Using SevenNet at the SevenNet-0 level, we computed the density and volume per atom of 12 crystals of space group R-3m that contain nitrogen. The table collects these results.

| crystal | density (g/cm³) | volume per atom (Å³) |
|---|---|---|
| TaNbCN | 11.09 | 11.230 |
| ScAlN2 | 4.14 | 10.028 |
| Hf2AlN | 10.37 | 15.925 |
| Nb2CN | 7.77 | 11.320 |
| Al2PN | 3.51 | 11.718 |
| Ti2AlN | 4.26 | 13.316 |
| SnCN2 | 3.88 | 16.999 |
| ZnSiN2 | 5.74 | 8.784 |
| Pb2NCl | 8.24 | 23.373 |
| ZrTaCN | 10.44 | 11.862 |
| HfTiN2 | 9.86 | 10.710 |
| Sc3Al2N5 | 4.19 | 10.257 |

The density is highest for TaNbCN, at 11.09 g/cm³, and lowest for Al2PN, at 3.51 g/cm³. We looked for a link between the density and the volume per atom in this table and found none that is clear. We use the relation density = mean atomic mass / volume per atom. With u for the mass and Å³ for the volume, the result times 1.6605 is in g/cm³.